The following table gives calculated gap between filled and empty levels and maximum atomic spin moment for 7 point defects in crystals that contain sodium. The calculations used r2SCAN and were carried out in VASP 6.6.1. The structures used here were first relaxed with PBE. The tabulated values were then calculated on those fixed structures.

```
crystal    crystal structure                                             defect  gap between filled and empty levels (eV)  max. spin moment of an atom (μB)
Na3ZrF8                 Cmcm  Zr-on-Na antisite (site 2 of 2), cell of 24 atoms                                      0.30                              0.66
NaF                rock salt                         Hg-doped, cell of 32 atoms                                      0.53                              0.43
NaBiS2                  R-3m                 S-on-Bi antisite, cell of 28 atoms                                      0.39                              0.30
Cs2Na2TeS               P4mm                         Sb-doped, cell of 24 atoms                                      0.45                              0.29
NaS                 P6_3/mmc                          P-doped, cell of 32 atoms                                      0.00                              0.28
Na2WO4                spinel                         Nb-doped, cell of 28 atoms                                      0.00                              0.21
NaLiNb2O6                 R3                                             25% Ti                                      0.00                              0.17
```

The table shows a positive tendency between gap between filled and empty levels and maximum atomic spin moment. A larger gap between filled and empty levels mostly comes with a larger maximum atomic spin moment. Sb-doped Cs2Na2TeS and the Zr-on-Na antisite in Na3ZrF8 go against this tendency. The gap between filled and empty levels of Sb-doped Cs2Na2TeS (0.45 eV) is larger than that of the Zr-on-Na antisite in Na3ZrF8 (0.30 eV), yet its maximum atomic spin moment (0.29 μB) is smaller than the maximum atomic spin moment of the Zr-on-Na antisite in Na3ZrF8 (0.66 μB).